# Calculated values of effective electron mass and minimum direct gap for crystals of four elements

The following table contains the calculated effective electron mass and minimum direct gap for 20 crystals of four elements. All values were obtained with RPBE in SIESTA. These calculations were performed on structures previously relaxed with PBEsol.

```
crystal,electron mass (mₑ),minimum direct gap (eV)
AlGa6As4P3 (R3m),0.20,1.189
Sc2InBN4 (Cm),0.20,1.072
SrCaSn2O6 (P4/mmm),0.20,1.526
Y3Sc2InN6 (Cm),0.34,1.019
Sr2HfSnO6 (P4/mmm),0.36,3.738
HfSnPb2O6 (P4mm),0.38,2.666
Y3Sc2In3O12 (R3),0.42,3.268
HfTiGe2O6 (I4mm),0.44,2.638
Zr3Si2GeN8 (Pm),0.46,1.746
AlIn2Cu3O6 (C2/m),0.48,1.340
Sc2ZnSnO6 (P-6m2),0.53,0.736
Ba2LiScO4 (P4/mmm),0.54,2.136
Zr2HfSiO8 (Pmmm),0.56,1.614
CaLa3As3S (P-6m2),0.61,0.831
Zn4Cd3SnO8 (Cm),0.76,1.387
Ba2LaNbO6 (C2/m),0.78,3.274
TiSnPb2O6 (P4mm),0.79,2.106
BaCaTi2O6 (Imm2),0.93,2.328
ZrTi2SnO8 (Pmm2),0.97,2.370
LiLaW2S8 (I-4),1.00,0.925
```

A comparison of the effective electron mass with the minimum direct gap revealed no systematic connection for these crystals.